Listed below are 9 films that contain indium together with their ionisation energy and band gap, as calculated in PySCF 2.15.1 at the WC level. Structural relaxation was carried out earlier with PBE and not repeated for these calculations.

| crystal | crystal structure | film | ionisation energy (eV) | band gap (eV) |
|---|---|---|---|---|
| AlInP2(11-20) | R3m | 4.0 Å | 6.0 | 2.1 |
| InP(11-20) | wurtzite | 8.4 Å | 5.4 | 1.4 |
| Al2In2SbP3(11-20) | – | 8 Å, Sb at the surface | 5.1 | 1.3 |
| AlInSbP(11-20) | P3m1 | 8.5 Å | 4.9 | 0.9 |
| InBP2(11-20) | P3m1 | 3.7 Å | 5.3 | 0.9 |
| In2S3(10-11) | R-3c | 11.0 Å | 6.3 | 0.8 |
| InAs(110) | zinc blende | 8.7 Å | 4.9 | 0.8 |
| In3SbP2(110) | – | 13 Å, Sb at the surface | 4.3 | 0.3 |
| InSb(10-10) | wurtzite | 16.2 Å | 4.5 | 0.3 |

There is a tendency, rather than a strict rule, for a larger band gap to accompany a higher ionisation energy. One case running against this is Al2In2SbP3(11-20), whose band gap (1.3 eV) exceeds that of In2S3(10-11) (0.8 eV) while its ionisation energy (5.1 eV) is lower than that of In2S3(10-11) (6.3 eV).